For 7 crystals with the spinel structure I computed the band gap, mean nearest-neighbour distance and maximum atomic spin moment with PBEsol in SIESTA, and the results are collected in the table below. The mean atomic mass in the table is not a calculated result but follows directly from the formula.

```
crystal   band gap (eV)  mean nearest-neighbour distance (Å)  mean atomic mass (u)  max. spin moment of an atom (μB)
Cr2HgS4             0.0                                2.405                    62                             2.852
Mn2ZnSe4            0.0                                2.482                    70                             3.772
ZnNi2O4             0.0                                1.940                    35                             0.769
V2CoO4              0.0                                1.939                    32                             2.246
Mn2ZnS4             0.0                                2.304                    43                             2.027
Mn2ZnTe4            0.0                                2.672                    98                             3.799
MgNi2O4             0.0                                1.949                    29                             0.767
```

The mean nearest-neighbour distance is largest for Mn2ZnTe4, at 2.672 Å, and smallest for V2CoO4, at 1.939 Å. As a rough rule in this table, the mean nearest-neighbour distance is larger for crystals whose mean atomic mass is higher, although not every pair follows it. This does not hold for ZnNi2O4 and MgNi2O4: the mean atomic mass of ZnNi2O4 is higher (35 u compared with 29 u), but its mean nearest-neighbour distance is smaller, 1.940 Å against 1.949 Å. Along Mn2ZnS4 2.304 Å, Mn2ZnSe4 2.482 Å, Mn2ZnTe4 2.672 Å, where a single element is replaced by the next one down its group, the mean nearest-neighbour distance grows steadily.